Each of the 9 crystals of three elements in the table was calculated with LDA in CP2K 2026.2, and the columns give the density of states near the Fermi level and net spin moment per atom that came out. We did not relax the structures with the same method. They had been relaxed with PBEsol before these calculations.

| crystal | DOS within 0.2 eV of the Fermi level (states/eV per atom) | net moment per atom (μB) |
|---|---|---|
| Cr2TeSe (Amm2) | 0.68 | 0.00 |
| CuSnO3 (R-3) | 0.52 | 0.20 |
| MnNiSi (P6_3/mmc) | 0.58 | 0.82 |
| MnNi2Sn (Heusler) | 0.62 | 1.01 |
| Cr6GaSi (R-3m) | 1.03 | 0.00 |
| FeMoSi2 (P2_1) | 0.78 | 0.13 |
| V3P2Se3 (P-62m) | 0.85 | 0.26 |
| Na2CuO2 (P-3m1) | 0.39 | 0.20 |
| TiIn3O6 (R3) | 0.33 | 0.05 |

The density of states near the Fermi level does not follow the net spin moment per atom in any clear way across these crystals. The 3 crystals that contain oxygen have a mean density of states near the Fermi level of 0.41 states/eV per atom, the others one of 0.76 states/eV per atom.